### Calculated volume per atom and density for crystals of space group P6_3/mmc

Below are calculated volume per atom and density for 7 crystals of space group P6_3/mmc. Method: SevenNet-0, program: SevenNet 0.13.0. Mean atomic mass is listed for reference. It follows from the formula.

```
crystal  mean atomic mass (u)  volume per atom (Å³)  density (g/cm³)
V2GeC                   46.63                11.937             6.49
GaCu3                   65.09                12.574             8.60
YTiO3                   36.95                13.016             4.71
KGaO2                   35.20                14.558             4.02
TiAs                    61.39                17.472             5.83
Si                      28.09                20.512             2.27
BaVS3                   56.89                22.456             4.21
```

BaVS3 has the largest volume per atom in the table at 22.456 Å³, and V2GeC the smallest at 11.937 Å³. There is a rough inverse trend. A larger volume per atom usually comes with a lower density.

GaCu3 and V2GeC go against this. GaCu3 has the larger volume per atom of the two (12.574 Å³ against 11.937 Å³), yet its density is higher: 8.60 g/cm³ against 6.49 g/cm³. The atoms of GaCu3 are heavier on average than those of V2GeC (65.09 u against 46.63 u). That alone makes GaCu3 the denser crystal, even though its volume per atom is larger, because density is mean atomic mass over volume per atom.